Computed gap between filled and empty levels and maximum atomic spin moment of point defects in crystals that contain selenium

Here we gather the calculated gap between filled and empty levels and maximum atomic spin moment of 7 point defects in crystals that contain selenium. Every value was obtained with HSE06@PBE using GPAW. Before these calculations, the crystal structures had been relaxed with a different method, namely PBEsol.

| crystal | crystal structure | defect | gap between filled and empty levels (eV) | max. spin moment of an atom (μB) |
|---|---|---|---|---|
| GeSe2 | Fdd2 | Sb-doped, cell of 36 atoms | 0.592 | 0.1 |
| PbPSe3 | P2_1/c | I-doped, cell of 40 atoms | 0.741 | 0.2 |
| Na3AsSe3 | P2_13 | Si-doped, cell of 28 atoms | 1.426 | 0.2 |
| Al2SeS | – | As-doped, sheet, cell of 32 atoms | 0.991 | 0.2 |
| As2Se3 | – | Se-on-As antisite, sheet, cell of 30 atoms | 1.137 | 0.2 |
| CdSeO3 | Pnma | 12.5% Sb | 1.194 | 0.2 |
| SiSeS | P1 | 12.5% P | 1.418 | 0.3 |

Of all the crystals in the table, Si-doped Na3AsSe3 has the largest gap between filled and empty levels, at 1.426 eV, whereas Sb-doped GeSe2 has the smallest gap between filled and empty levels, at 0.592 eV. On the whole, the gap between filled and empty levels and the maximum atomic spin moment rise together: where the gap between filled and empty levels is larger, the maximum atomic spin moment is mostly larger too, with some exceptions. Compare Si-doped Na3AsSe3 with SiSeS with 12.5% P: Si-doped Na3AsSe3 has the larger gap between filled and empty levels, 1.426 eV against 1.418 eV, while its maximum atomic spin moment of 0.2 μB is smaller than the 0.3 μB of SiSeS with 12.5% P. Although Si-doped Na3AsSe3 and SiSeS with 12.5% P hardly differ in gap between filled and empty levels (1.426 eV and 1.418 eV), they are clearly apart in maximum atomic spin moment, the values being 0.2 μB for Si-doped Na3AsSe3 and 0.3 μB for SiSeS with 12.5% P.